The table below lists the substitution energy and density of states near the Fermi level of 13 point defects in crystals that contain hafnium, calculated with r2SCAN+D3(BJ) in the unnamed code.

```
crystal        crystal structure                      defect  substitution energy (eV)  DOS within 0.4 eV of the Fermi level (states/eV per atom)
HfTe2                  CdI2 type   I-doped, cell of 27 atoms                      -0.2                                                       0.27
Hf3WSe8                     Pmm2   S-doped, cell of 24 atoms                      -0.5                                                       0.32
HfTaTeSe3                     Pm   S-doped, cell of 24 atoms                      -0.5                                                       0.40
Hf2TeSeS2                   P3m1  Lu-doped, cell of 24 atoms                      -0.3                                                       0.20
Hf2TiTaSe8                  C2/m  Te-doped, cell of 36 atoms                       0.8                                                       0.35
Hf5NbC6                    P-3m1  Ta-doped, cell of 48 atoms                      -0.2                                                       0.18
ZrHf3Nb4N8                 P-6m2   B-doped, cell of 32 atoms                       2.2                                                       0.36
Zr2HfTe2Se2S2                 C2  Ti-doped, cell of 27 atoms                       1.0                                                       0.12
ZrHfTe2Se2                  P3m1  As-doped, cell of 24 atoms                       1.7                                                       0.19
ZrHfC                     Pmn2_1   W-doped, cell of 24 atoms                       0.9                                                       0.52
HfNbSnS6                    P3m1  Ta-doped, cell of 36 atoms                       2.1                                                       0.30
Hf4TaTe4S6                 P-3m1   I-doped, cell of 60 atoms                      -0.2                                                       0.34
Hf2TaSnS8                   P3m1  Sb-doped, cell of 48 atoms                       5.2                                                       0.20
```

The density of states near the Fermi level does not follow the substitution energy in any clear way here. All defects here are neutral. Their energies assume that atoms are exchanged with the pure elements.